The table below lists the effective electron mass and lattice parameter a of 7 crystals of space group P-43m that contain selenium. All values were calculated with r2SCAN in VASP.

| crystal | electron mass (mₑ) | a (Å) |
|---|---|---|
| VCu3Se4 | 1.638 | 5.5884 |
| NbCu3Se4 | 1.068 | 5.6675 |
| TaCu3Se4 | 1.059 | 5.6701 |
| Na3YZnSe4 | 0.706 | 6.2902 |
| Na3CaYSe4 | 0.539 | 6.5126 |
| Na3SrYSe4 | 0.395 | 6.6230 |
| HfTi3Se8 | 0.259 | 6.3943 |

There is a general tendency for a larger lattice parameter a to go with a smaller effective electron mass. Do not expect it to hold for every pair. A case that breaks the pattern is Na3CaYSe4. Its lattice parameter a of 6.5126 Å is larger than the 6.3943 Å of HfTi3Se8, and yet its effective electron mass, at 0.539 mₑ, is larger than the 0.259 mₑ of HfTi3Se8. The 3 crystals that contain copper have a mean lattice parameter a of 5.6420 Å. The others average 6.4550 Å. The series VCu3Se4 5.5884 Å, NbCu3Se4 5.6675 Å, TaCu3Se4 5.6701 Å replaces one element by the next one down its group each time. The lattice parameter a increases at each step.